### Crystals that contain chlorine: band gaps

The following table presents calculated values of the band gaps for 11 crystals that contain chlorine. The calculations were performed in the unnamed code with PBEsol. It should be kept in mind that the mean atomic mass follows from the formula and is therefore not an outcome of the calculations.

```json
[
  {"crystal": "TlCl", "structure": "Cmcm", "mean atomic mass (u)": 119.9, "band gap (eV)": 2.2},
  {"crystal": "TlCl", "structure": "rock salt", "mean atomic mass (u)": 119.9, "band gap (eV)": 2.1},
  {"crystal": "BiCl3", "structure": "Pnma", "mean atomic mass (u)": 78.8, "band gap (eV)": 3.1},
  {"crystal": "InCl", "structure": "Cmcm", "mean atomic mass (u)": 75.1, "band gap (eV)": 0.8},
  {"crystal": "TlMnCl3", "structure": "cubic perovskite", "mean atomic mass (u)": 73.1, "band gap (eV)": 0.7},
  {"crystal": "TlMnCl3", "structure": "Pm-3m", "mean atomic mass (u)": 73.1, "band gap (eV)": 0.7},
  {"crystal": "HfCl4", "structure": "P2/c", "mean atomic mass (u)": 64.1, "band gap (eV)": 4.1},
  {"crystal": "CdCl2", "structure": "fluorite", "mean atomic mass (u)": 61.1, "band gap (eV)": 1.5},
  {"crystal": "NiCl3", "structure": "P6_3/mcm", "mean atomic mass (u)": 41.3, "band gap (eV)": 0.0},
  {"crystal": "NiCl3", "structure": "P4mm", "mean atomic mass (u)": 41.3, "band gap (eV)": 0.0},
  {"crystal": "TiNCl", "structure": "Pmmn", "mean atomic mass (u)": 32.4, "band gap (eV)": 0.5}
]
```

As a general tendency, rather than a rule, the crystals with a larger band gap are also those with a higher mean atomic mass. HfCl4 departs from this tendency: its band gap is larger than that of TlCl (rock salt) (4.1 eV against 2.1 eV), yet its mean atomic mass is lower (64.1 u against 119.9 u).